This table lists the birefringence and minimum direct gap of 10 crystals of three elements. All values were calculated with PBEsol in ABINIT.

```
crystal         structure  birefringence, extraordinary less ordinary index  minimum direct gap (eV)
GaBN2                P3m1                                              0.09                     3.32
CaPbF4               R-3m                                             -0.01                     4.87
ScInN2               R-3m                                             -0.08                     2.52
Al5C3N           P6_3/mmc                                              0.16                     2.04
K3I2Cl              P-3m1                                             -0.01                     3.78
YAlN2                P3m1                                             -0.14                     2.39
LuAgS2               R-3m                                             -0.17                     2.13
BaLiH3   cubic perovskite                                              0.00                     2.40
Cs4SnS4             P-43m                                              0.00                     2.31
LaLuO3               P3m1                                             -0.03                     4.33
```

The highest birefringence belongs to Al5C3N (0.16). The lowest birefringence belongs to LuAgS2 (-0.17). There is no clear link between the minimum direct gap and the birefringence here.